## Crystals of space group P3m1 compared by mean nearest-neighbour distances

Below are 10 crystals of space group P3m1. Their mean nearest-neighbour distances were calculated using LDA as implemented in VASP. Note on the columns: the mean atomic mass is taken from the formula, not calculated. Calculations of this kind do not show whether all of these crystals can be made, and some exist only on paper.

| crystal | mean atomic mass (u) | mean nearest-neighbour distance (Å) |
|---|---|---|
| Hg2TeS | 140.2 | 2.59 |
| CoIrRu | 117.4 | 2.53 |
| PdTeSe | 104.3 | 2.58 |
| Hf2GeSnC2 | 95.4 | 2.19 |
| HfWSeS3 | 89.6 | 2.48 |
| Cd3TeS2 | 88.2 | 2.54 |
| NiCuRu2 | 81.1 | 2.49 |
| YInAsN | 73.2 | 2.29 |
| HfSi3Ge2C2 | 54.0 | 2.12 |
| LiBO2 | 12.4 | 1.50 |

- In most cases a crystal with a higher mean atomic mass also has a larger mean nearest-neighbour distance.
- Compare Hf2GeSnC2 and NiCuRu2: 95.4 u against 81.1 u for the mean atomic mass, but 2.19 Å against 2.49 Å for the mean nearest-neighbour distance, so the mean nearest-neighbour distance of Hf2GeSnC2 is smaller despite its higher mean atomic mass.
- Hg2TeS has the largest mean nearest-neighbour distance in the table (2.59 Å), and LiBO2 the smallest mean nearest-neighbour distance (1.50 Å).